For 10 crystals that contain tungsten, the band gaps were calculated in VASP with HSE06. The results are tabulated here. The crystal structures were relaxed beforehand with PBEsol. The mean atomic mass requires no calculation beyond the formula.

| crystal | mean atomic mass (u) | band gap (eV) |
|---|---|---|
| W3PN2 (R32) | 101.75 | 0.000 |
| Li2WGeO6 (P4/m) | 36.63 | 2.972 |
| WMo2Si6 (C222) | 60.47 | 0.414 |
| Ag12W (Im-3) | 113.71 | 0.000 |
| Ba2ZnWO6 (Fm-3m) | 61.99 | 4.278 |
| ZnWSe4 (Cc) | 94.18 | 0.556 |
| WS3 (P6/mmm) | 70.00 | 0.000 |
| WO2 (rutile) | 71.95 | 0.000 |
| WMoO6 (Fm-3m) | 46.97 | 1.083 |
| WAs (I4_1md) | 129.38 | 0.000 |

- In most cases, the band gap is smaller where the mean atomic mass is higher.
- Ba2ZnWO6 has a higher mean atomic mass than WMoO6 (61.99 u against 46.97 u). Its band gap is nevertheless larger: 4.278 eV against 1.083 eV.
- Averaged over the 4 crystals that contain oxygen, the band gap is 2.083 eV. Averaged over the others, it is 0.162 eV.